## Table of minimum direct gaps for crystals of three elements

The following table holds calculated values of the minimum direct gaps for 11 crystals of three elements. The calculations were done with vdW-DF-cx in SIESTA. All structures used here had first been relaxed with PBEsol. The column with the mean atomic mass is given by the formula alone and is not a calculated result.

```
crystal,structure,mean atomic mass (u),minimum direct gap (eV)
Ru8Si7Ge,R3,67,0.309
ZrWO5,I4mm,51,1.272
Zn4CdSe5,I-4m2,77,1.245
Be3CdO4,Pm,25,1.691
CdSnO3,R-3,56,1.202
B2PN,R3m,17,1.463
Ru2SiGe,P2_1,76,0.262
Ge2N2O,Cmc2_1,38,2.816
InAgO2,R-3m,64,1.014
La2ReO5,I4/m,68,1.035
HfSnO4,P2_1/m,60,2.676
```

The minimum direct gap is largest for Ge2N2O (2.816 eV) and smallest for Ru2SiGe (0.262 eV). Where the minimum direct gap is larger, the mean atomic mass is mostly lower. This does not hold for Zn4CdSe5 and Ru8Si7Ge. The minimum direct gap of Zn4CdSe5 is larger (1.245 eV against 0.309 eV), but its mean atomic mass is higher, at 77 u against 67 u. The 7 crystals that contain oxygen have a mean minimum direct gap of 1.672 eV, and the others one of 0.820 eV.